## Elastic constant C13 and minimum optical phonon frequency across crystals of space group P31m

What follows is a table of 15 crystals of space group P31m. The elastic constant C13 and minimum optical phonon frequency in it were calculated at the PBEsol level with the unnamed code.

\begin{tabular}{lrr}
\hline
crystal & C13 (GPa) & min. optical phonon at Γ (cm⁻¹) \\
\hline
NbV5C3 & 114.4 & 203.47 \\
MgZn2Cd3O6 & 94.5 & 68.88 \\
Al6PN5 & 91.5 & 195.75 \\
Al6AsN5 & 86.7 & 168.55 \\
Ga6AsN5 & 78.5 & 110.50 \\
In6AsN5 & 75.4 & 69.84 \\
Ti5NbC3 & 63.4 & 206.00 \\
ZnCd5SeS5 & 44.3 & 42.39 \\
MgCd5SeS5 & 43.2 & 42.76 \\
Mg3Zn2CdSe6 & 36.6 & 46.82 \\
Zn6Te3SeS2 & 33.9 & 47.02 \\
GaIn5As6 & 31.0 & 40.07 \\
Si3Ge6SnPb2 & 26.4 & 37.94 \\
Be5CdTe6 & 25.6 & 53.52 \\
Rb3As5O9 & 5.6 & -32.55 \\
\hline
\end{tabular}

Looking down the columns, crystals with a higher elastic constant C13 usually also show a higher minimum optical phonon frequency. For MgZn2Cd3O6 and Ti5NbC3, the elastic constant C13 is 94.5 GPa and 63.4 GPa, and the minimum optical phonon frequency is 68.88 cm⁻¹ and 206.00 cm⁻¹. Here the crystal with the higher elastic constant C13 has the lower minimum optical phonon frequency, against the tendency. In the phonon table, a negative frequency is how an imaginary frequency is reported. An imaginary mode tells you that the structure is not stable in this form.